Here I collect 9 single layers and give their band gap, mean nearest-neighbour distance and electron affinity, each calculated with PBE using VASP 6.6.1.

```
crystal      band gap (eV)  mean nearest-neighbour distance (Å)  electron affinity (eV)
BiSbI6               2.311                                 3.07                    4.03
Sc3SbTe6             0.533                                 2.91                    4.91
MgHgBr4              2.059                                 2.74                    4.94
ZrHf2TeSe4S          0.151                                 2.66                    4.93
LaBiSe2O             0.939                                 2.62                    4.40
PtSn3S8              1.583                                 2.49                    4.90
ZnO                  0.672                                 2.02                    3.61
MgO                  2.927                                 2.00                    2.00
SiC                  2.537                                 1.79                    2.49
```

On the whole, the electron affinity is larger where the mean nearest-neighbour distance is larger, though not in every case. Compare BiSbI6 with ZrHf2TeSe4S. Although BiSbI6 has the larger mean nearest-neighbour distance, 3.07 Å against 2.66 Å, its electron affinity of 4.03 eV is smaller than that of ZrHf2TeSe4S, 4.93 eV. Averaged over the 3 crystals that contain oxygen, the electron affinity is 3.34 eV, compared with 4.37 eV for the remaining crystals.